Calculated values of minimum direct gap and effective hole mass are reported here for 9 crystals with the rock-salt structure. They were obtained with GPAW at the GLLB-SC level. The atomic positions and cell parameters used were those obtained from a previous r2SCAN relaxation. The mean atomic mass listed in the table is not a calculated quantity but follows directly from the chemical formula.

```json
[
  {"crystal": "KBr", "mean atomic mass (u)": 60, "minimum direct gap (eV)": 8.5, "hole mass (mₑ)": 1.73},
  {"crystal": "NaCl", "mean atomic mass (u)": 29, "minimum direct gap (eV)": 9.5, "hole mass (mₑ)": 1.58},
  {"crystal": "KI", "mean atomic mass (u)": 83, "minimum direct gap (eV)": 7.3, "hole mass (mₑ)": 1.27},
  {"crystal": "NaBr", "mean atomic mass (u)": 51, "minimum direct gap (eV)": 7.9, "hole mass (mₑ)": 1.21},
  {"crystal": "LiBr", "mean atomic mass (u)": 43, "minimum direct gap (eV)": 8.4, "hole mass (mₑ)": 0.96},
  {"crystal": "SrS", "mean atomic mass (u)": 60, "minimum direct gap (eV)": 5.4, "hole mass (mₑ)": 0.67},
  {"crystal": "CaS", "mean atomic mass (u)": 36, "minimum direct gap (eV)": 5.5, "hole mass (mₑ)": 0.62},
  {"crystal": "MgSe", "mean atomic mass (u)": 52, "minimum direct gap (eV)": 4.6, "hole mass (mₑ)": 0.43},
  {"crystal": "PbSe", "mean atomic mass (u)": 143, "minimum direct gap (eV)": 1.0, "hole mass (mₑ)": 0.15}
]
```

The values of effective hole mass span the interval between 0.15 mₑ, for PbSe, and 1.73 mₑ, for KBr. There is a broad tendency for the effective hole mass to increase with the minimum direct gap: entries with a larger minimum direct gap mostly show a larger effective hole mass. LiBr and KI depart from this trend: LiBr has the larger minimum direct gap (8.4 eV against 7.3 eV), yet its effective hole mass is smaller (0.96 mₑ against 1.27 mₑ).